**Calculated band gaps of crystals of space group R3m that contain sulfur**

Here are the calculated band gaps of 6 crystals of space group R3m that contain sulfur. Method: PBE, run in GPAW 26.7.0. Before the calculations, the structures were relaxed with r2SCAN. The mean atomic mass was not computed. It is taken from each formula. Band gaps calculated with PBE tend to be smaller than measured ones.

```
crystal     mean atomic mass (u)  band gap (eV)
Al3AsS3                    36.01            0.0
CrCuS2                     44.92            0.4
GeSnSeS                    75.59            0.4
HfSn3Se4S4                 81.56            0.3
Au3AsS3                   108.86            0.5
Tl3AsS3                   112.03            1.1
```

A larger band gap tends to go with a higher mean atomic mass. Compare CrCuS2 and HfSn3Se4S4. CrCuS2 has a larger band gap (0.4 eV, against 0.3 eV for HfSn3Se4S4), but a lower mean atomic mass (44.92 u, against 81.56 u). Across the table, the band gap ranges from 0.0 eV for Al3AsS3 to 1.1 eV for Tl3AsS3.